# Crystals that contain molybdenum: density of states near the Fermi level and Fermi velocity

For 8 crystals that contain molybdenum, the table gives the density of states near the Fermi level and Fermi velocity as calculated with WC in SIESTA 5.4.2. The geometries come from an earlier relaxation with r2SCAN. Unlike the other columns, the mean atomic mass is fixed by the chemical formula.

| crystal | structure | mean atomic mass (u) | DOS within 0.2 eV of the Fermi level (states/eV per atom) | mean Fermi velocity (×10⁵ m/s) |
|---|---|---|---|---|
| W3Mo | Cu3Au type | 162 | 1.3 | 4.295 |
| WMo2 | Fmmm | 125 | 0.6 | 7.261 |
| NbMo | CsCl type | 94 | 0.6 | 8.518 |
| WMo | P4/nmm | 140 | 0.5 | 5.006 |
| TiMoCN | R3m | 42 | 0.4 | 5.243 |
| MoSiC2 | R3m | 37 | 0.4 | 3.086 |
| HfMoCN | R3m | 75 | 0.4 | 5.212 |
| TiMoC2 | R-3m | 42 | 0.3 | 5.187 |

No clear connection between the density of states near the Fermi level and the Fermi velocity can be seen here. In the table, NbMo has the highest Fermi velocity, at 8.518 ×10⁵ m/s, and MoSiC2 has the lowest Fermi velocity, at 3.086 ×10⁵ m/s.